### Volume per atom, maximum zone-centre phonon frequency without LO shift and minimum optical phonon frequency of crystals of space group P3m1

Below you'll find 15 crystals of space group P3m1 with their volume per atom, maximum zone-centre phonon frequency without LO shift and minimum optical phonon frequency. These are calculated values. The method was LDA, run in CP2K.

```
crystal,volume per atom (Å³),"max. phonon at Γ, no LO shift (cm⁻¹)",min. optical phonon at Γ (cm⁻¹)
TiSeS,18.79,362,143.0
Zn5HgS6,19.60,354,27.3
ZrTiS4,19.63,372,-76.9
In2PN,19.78,502,58.3
Zn2SeS,20.23,317,60.0
Zn4TeSeS2,21.53,341,37.7
Al3Ga3SbAs5,23.19,379,36.4
InAgS2,23.55,327,30.5
ZnPbAsP,23.74,300,39.2
Zn2AsI,26.07,273,34.6
AlCuTe2,26.64,353,34.6
In4SbAs2P,28.39,308,30.1
Cd2AsBr,29.61,211,28.5
Pb4TeSeS2,34.11,229,22.1
AlIn2Bi3,34.62,281,23.6
```

Crystals with a larger volume per atom mostly have a lower maximum zone-centre phonon frequency without LO shift. It is a tendency, not a strict rule. In2PN is one case that doesn't fit. Its volume per atom of 19.78 Å³ is larger than the 18.79 Å³ of TiSeS. Its maximum zone-centre phonon frequency without LO shift of 502 cm⁻¹ is higher than the 362 cm⁻¹ of TiSeS. The phonon frequencies are listed in the table. Imaginary frequencies appear there with a negative sign. A structure with such a frequency is not stable in this form. These results do not tell us which of the crystals can be made. Some have never been made and exist only on paper.